## Computed distance to the site's neighbours and gap between filled and empty levels of rubidium-doped crystals

This memo covers 8 rubidium-doped crystals. For each, distance to the site's neighbours and gap between filled and empty levels were calculated with PBEsol, using GPAW.

```
crystal  crystal structure                      defect  mean distance to neighbours (Å)  gap between filled and empty levels (eV)
KHF2                I4/mcm  Rb-doped, cell of 32 atoms                           2.8244                                       7.0
KMgH3     cubic perovskite  Rb-doped, cell of 40 atoms                           2.8406                                       2.4
K2PtH4              I4/mmm  Rb-doped, cell of 28 atoms                           2.8873                                       2.6
CsH              rock salt  Rb-doped, cell of 54 atoms                           3.0299                                       2.1
K2NaCl3              P-3m1  Rb-doped, cell of 24 atoms                           3.1566                                       5.0
BaCu2S2             I4/mmm  Rb-doped, cell of 25 atoms                           3.2715                                       0.0
K4HgP2                R-3m  Rb-doped, cell of 28 atoms                           3.6480                                       1.0
CsSi              I4_1/acd  Rb-doped, cell of 32 atoms                           3.7839                                       1.1
```

The gap between filled and empty levels ranges from 0.0 eV for Rb-doped BaCu2S2 to 7.0 eV for Rb-doped KHF2. Crystals with a larger distance to the site's neighbours mostly have a smaller gap between filled and empty levels. An exception: Rb-doped K2NaCl3 has a larger distance to the site's neighbours than Rb-doped KMgH3 (3.1566 Å, 2.8406 Å), but a larger gap between filled and empty levels (5.0 eV, 2.4 eV). Rb-doped KHF2 (2.8244 Å) and Rb-doped KMgH3 (2.8406 Å) are close in distance to the site's neighbours. Their gap between filled and empty levels values, 7.0 eV and 2.4 eV, are well apart.